# A table of formation energy and volume per atom for crystals of the Cu3Au type

The table lists formation energy and volume per atom for 14 crystals of the Cu3Au type. All values were obtained from r2SCAN calculations in GPAW.

\begin{tabular}{lrr}
\hline
crystal & formation energy (eV/atom) & volume per atom (Å³) \\
\hline
TiAl3 & -0.416 & 15.48 \\
Al3Ag & 0.072 & 16.51 \\
Ta3Cu & 0.169 & 16.66 \\
Nb3Cu & 0.147 & 16.53 \\
V3Cu & 0.137 & 13.06 \\
V3Au & 0.046 & 14.45 \\
NbW3 & 0.541 & 16.83 \\
MgAg3 & -0.128 & 17.55 \\
Rh3Ru & 0.042 & 13.84 \\
Rb3Sr & 0.130 & 81.62 \\
W3Mo & 0.536 & 16.19 \\
CuIr3 & 0.220 & 13.78 \\
CaSn3 & -0.344 & 26.58 \\
PdPt3 & -0.025 & 15.27 \\
\hline
\end{tabular}

In this set, formation energy and volume per atom appear unrelated. Volume per atom increases monotonically along V3Cu 13.06 Å³, Nb3Cu 16.53 Å³, Ta3Cu 16.66 Å³, where a single element moves down its group.